## Calculated density of states near the Fermi level, density, mean nearest-neighbour distance and maximum zone-centre phonon frequency without LO shift of crystals that contain carbon

For 6 crystals that contain carbon, SIESTA calculations at the BLYP level give the density of states near the Fermi level, density, mean nearest-neighbour distance and maximum zone-centre phonon frequency without LO shift shown below.

```
crystal,structure,DOS within 0.2 eV of the Fermi level (states/eV per atom),density (g/cm³),mean nearest-neighbour distance (Å),"max. phonon at Γ, no LO shift (cm⁻¹)"
MoC,WC type,0.23,8.2,2.23,559.74
WC,WC type,0.16,14.9,2.23,569.37
HfC,rock salt,0.14,12.2,2.35,389.91
TaC,WC type,0.85,13.3,2.30,461.24
VAu2CS,P-6m2,0.82,8.9,2.41,682.92
TaC,rock salt,0.33,13.8,2.26,498.44
```

No clear link between maximum zone-centre phonon frequency without LO shift and density of states near the Fermi level appears here. The highest maximum zone-centre phonon frequency without LO shift belongs to VAu2CS (682.92 cm⁻¹), the lowest to HfC (389.91 cm⁻¹).

Densities from BLYP are usually slightly too low, because its volumes are slightly larger than measured.